Densities of states near the Fermi level of crystals that contain chlorine

The table below lists the densities of states near the Fermi level of 14 crystals that contain chlorine, calculated with rev-vdW-DF2 in Quantum ESPRESSO 7.5. The column for the mean atomic mass requires no calculation, as it is given by the formula of each crystal.

```
crystal           mean atomic mass (u)  DOS within 0.2 eV of the Fermi level (states/eV per atom)
FeCoPCl (Pmm2)                    45.3                                                      0.651
VMoP2Cl2 (P-6m2)                  46.6                                                      0.891
TiMoCl4 (P2/m)                    47.6                                                      0.463
Ni2AsCl (P4mm)                    56.9                                                      0.793
TiWP2Cl2 (P-6m2)                  60.8                                                      0.773
CrWP2Cl2 (P-6m2)                  61.4                                                      0.832
WMoP2Cl2 (P-6m2)                  68.8                                                      0.704
RuWP2Cl2 (P-6m2)                  69.6                                                      0.464
CdSnPCl (P3m1)                    74.4                                                      0.191
CdSiSbCl (P3m1)                   74.4                                                      0.516
GaInSbCl (P3m1)                   85.4                                                      0.282
CdPbSbCl (P3m1)                  119.2                                                      0.356
Au2ICl (Amm2)                    139.1                                                      0.152
Tl2SbCl (P-6m2)                  141.5                                                      0.432
```

- The density of states near the Fermi level ranges from 0.152 states/eV per atom for Au2ICl up to 0.891 states/eV per atom for VMoP2Cl2.
- On the whole, crystals with a higher mean atomic mass tend to have a lower density of states near the Fermi level, although the trend is not without exceptions.
- The tendency does not hold for CrWP2Cl2 and FeCoPCl. With a higher mean atomic mass (61.4 u against 45.3 u), CrWP2Cl2 still has a higher density of states near the Fermi level (0.832 states/eV per atom against 0.651 states/eV per atom).
- The 3 crystals that contain cadmium have a mean density of states near the Fermi level of 0.354 states/eV per atom, while the remaining ones average 0.585 states/eV per atom.